## A table of elastic constant C44 and maximum zone-centre phonon frequency without LO shift for crystals of two elements

We calculated the elastic constant C44 and maximum zone-centre phonon frequency without LO shift of 9 crystals of two elements with r2SCAN+D3(BJ)-ATM, using the unnamed plane-wave code, and collected the results in the table below.

```
crystal          C44 (GPa)  max. phonon at Γ, no LO shift (cm⁻¹)
MgCl2 (R-3m)          5.20                                   351
GeO2 (rutile)       160.48                                   861
ZnCl2 (R-3m)          5.38                                   262
CdCl2 (R-3m)          6.05                                   230
InSe (R3m)            8.59                                   228
SnO (P4/nmm)         29.91                                   477
SiO2 (rutile)       260.36                                   964
AlAs (wurtzite)      35.73                                   369
AlP (wurtzite)       40.88                                   444
```

The highest elastic constant C44 belongs to SiO2 (260.36 GPa), the lowest elastic constant C44 to MgCl2 (5.20 GPa). As a rule, a higher maximum zone-centre phonon frequency without LO shift comes with a higher elastic constant C44 here, with some exceptions. The tendency does not hold for MgCl2 and InSe. With 351 cm⁻¹, MgCl2 has a higher maximum zone-centre phonon frequency without LO shift than InSe (228 cm⁻¹), while its elastic constant C44, 5.20 GPa, is lower than that of InSe (8.59 GPa). Averaged over the 3 crystals that contain oxygen, the elastic constant C44 is 150.25 GPa. For the others it is 16.97 GPa.